Here we have calculated the Young's modulus, lattice parameter c, longitudinal speed of sound and Debye temperature for 8 crystals of the WC type, using PBE as the method and CP2K as the program, and collected the results in a table.

| crystal | Young's modulus (GPa) | c (Å) | longitudinal speed of sound (km/s) | elastic Debye temperature (K) |
|---|---|---|---|---|
| ZrHf | 120.0 | 5.1392 | 4.1 | 255 |
| CuIr | 233.5 | 4.3591 | 4.7 | 331 |
| TaC | 359.9 | 2.8680 | 5.9 | 462 |
| WP | 361.3 | 3.2094 | 6.0 | 466 |
| WN | 438.5 | 2.8998 | 6.1 | 494 |
| TaN | 591.0 | 2.8880 | 6.6 | 599 |
| WC | 698.5 | 2.8405 | 7.1 | 649 |
| NbN | 511.3 | 2.8829 | 8.6 | 756 |

There is a clear inverse trend between the lattice parameter c and the Young's modulus. On the whole, the crystals with a larger lattice parameter c show a lower Young's modulus. An exception can be found in WN and TaC. With 2.8998 Å, WN has a larger lattice parameter c than TaC with 2.8680 Å, yet its Young's modulus (438.5 GPa) is higher than the Young's modulus of TaC (359.9 GPa). Two crystals can be alike in one property and quite different in another. TaC and WC have nearly the same lattice parameter c, 2.8680 Å and 2.8405 Å, but their Young's modulus differs clearly, at 359.9 GPa and 698.5 GPa.